The table holds 15 crystals that contain silicon. It lists their formation energy and density of states near the Fermi level. SIESTA was used to compute these with PBEsol. The mean atomic mass is not a calculated result. It follows from the formula.

```
crystal	structure	formation energy (eV/atom)	DOS within 0.2 eV of the Fermi level (states/eV per atom)	mean atomic mass (u)
VSiC2	P6_3mc	0.0821	0.47	25.8
FePdSi4	R-3m	-0.3473	0.40	45.8
SiGe2C	P-4m2	0.5213	0.06	46.3
Cr3Si4As2	C222	-0.0736	0.59	46.5
TiNi3Si3Ge	Pm	-0.3989	0.54	47.6
CoNiSi	half-Heusler	-0.0529	1.52	48.6
Co3PdSi4	R3	-0.6105	0.42	49.4
RuMo2Si6	P-3m1	-0.1340	0.54	51.3
HfTi3Si4	Pmm2	-0.5921	0.54	54.3
ZrNi2PtSi4	Pm	-0.5407	0.37	64.5
NiPdSiGe	P2_1/m	-0.4707	0.37	66.5
HfNb2Si3	Cmmm	-0.4397	0.49	74.8
PdPtSi2	Pmc2_1	-0.6392	0.24	89.4
TaGaSi	P3_212	-0.3388	0.39	92.9
PdPt3Si4	Pm	-0.6833	0.23	100.5
```

The mean atomic mass mostly falls as the formation energy grows. A few crystals may break this pattern. Compare TaGaSi with Co3PdSi4. The formation energy is higher for TaGaSi, at −0.3388 eV/atom against −0.6105 eV/atom. The mean atomic mass of TaGaSi, 92.9 u, is nevertheless higher than that of Co3PdSi4, 49.4 u. CoNiSi and FePdSi4 likewise go against the tendency. The formation energy of CoNiSi (−0.0529 eV/atom) is higher than that of FePdSi4 (−0.3473 eV/atom). Even so, the mean atomic mass of CoNiSi (48.6 u) is higher than that of FePdSi4 (45.8 u).